Here are the lattice parameter a and formation energy I calculated for 8 crystals of space group I4/mmm that contain nitrogen, using optB86b-vdW as implemented in VASP. The column with the mean atomic mass needs no calculation, as it is fixed by the formula.

| crystal | mean atomic mass (u) | a (Å) | formation energy (eV/atom) |
|---|---|---|---|
| Li2GeN2 | 22.90 | 3.7373 | −0.23 |
| Li2SiN2 | 14.00 | 3.6807 | −0.48 |
| Li2CN2 | 10.78 | 3.6554 | −0.77 |
| Hf3C2N | 95.58 | 3.2477 | −1.43 |
| Zr2HfN3 | 67.16 | 3.2221 | −1.99 |
| ZrW2N3 | 83.49 | 3.1185 | −0.62 |
| Sc3Al2N5 | 25.89 | 3.1044 | −1.80 |
| Ti2NbCN2 | 38.11 | 3.0624 | −1.49 |

The lattice parameter a and the formation energy broadly go together here, so that a larger lattice parameter a usually comes with a higher formation energy. Hf3C2N and ZrW2N3 go against the trend. With a lattice parameter a of 3.2477 Å, Hf3C2N lies above ZrW2N3 at 3.1185 Å, while its formation energy is lower, at −1.43 eV/atom against −0.62 eV/atom. For ZrW2N3 and Sc3Al2N5 the lattice parameter a is nearly the same, 3.1185 Å against 3.1044 Å, whereas the formation energy differs markedly, −0.62 eV/atom against −1.80 eV/atom. The highest formation energy belongs to Li2GeN2 and the lowest formation energy belongs to Zr2HfN3, with values of −0.23 eV/atom and −1.99 eV/atom. The 3 crystals that contain lithium have a mean formation energy of −0.49 eV/atom, while the others average −1.47 eV/atom.